The densities shown here for 16 crystals of space group Pm come from PBE+D3 calculations run in CP2K. Unlike the other columns, the mean atomic mass comes directly from the formula.

| crystal | mean atomic mass (u) | density (g/cm³) |
|---|---|---|
| Al2GaInP4 | 45 | 3.439 |
| Al3GaAs2P2 | 45 | 3.434 |
| Si3Ge8C | 56 | 4.556 |
| AlGa3As3P | 61 | 4.505 |
| Al2In4AsP5 | 62 | 4.194 |
| Al3InSb2P2 | 63 | 4.009 |
| Si2Ge3Sn2C | 65 | 4.938 |
| Ga2In2AsP3 | 67 | 4.655 |
| Al3GaSb2As2 | 68 | 4.275 |
| AlIn7AsP7 | 70 | 4.535 |
| Zn2Hg2SeS3 | 88 | 6.269 |
| AlIn5Sb4N2 | 93 | 5.756 |
| AlIn5Sb4As2 | 103 | 5.270 |
| Bi2Sb2TeSe2S3 | 104 | 6.274 |
| Bi4Sb4Te3Se3S6 | 107 | 6.299 |
| Hg4Te2SeS | 146 | 7.708 |

Density ranges from 3.434 g/cm³ for Al3GaAs2P2 to 7.708 g/cm³ for Hg4Te2SeS. As a rule, a higher density goes with a higher mean atomic mass in this table, though not in every case.

One exception is Si3Ge8C: its density is higher than that of Al3InSb2P2 (4.556 g/cm³ against 4.009 g/cm³), yet its mean atomic mass is lower (56 u against 63 u). Density is the mean atomic mass divided by the volume per atom. For Al3InSb2P2, a volume per atom of 26.0 Å³ against 20.6 Å³ for Si3Ge8C more than offsets its heavier atoms, which is why Al3InSb2P2 is the less dense crystal. The comparison of Si2Ge3Sn2C with AlIn7AsP7 gives one more exception. Here Si2Ge3Sn2C shows the higher density, 4.938 g/cm³ against 4.535 g/cm³, whereas its mean atomic mass of 65 u is lower than the value of 70 u for AlIn7AsP7. Although the atoms of AlIn7AsP7 are heavier, it is the less dense of the two because they take up more room, with a volume per atom of 25.7 Å³ against 22.0 Å³ for Si2Ge3Sn2C. Since density is the mean atomic mass divided by the volume per atom, this accounts for the difference. Of the crystals in the table, 4 contain sulfur. Their mean density is 6.638 g/cm³, while the remaining ones average 4.464 g/cm³.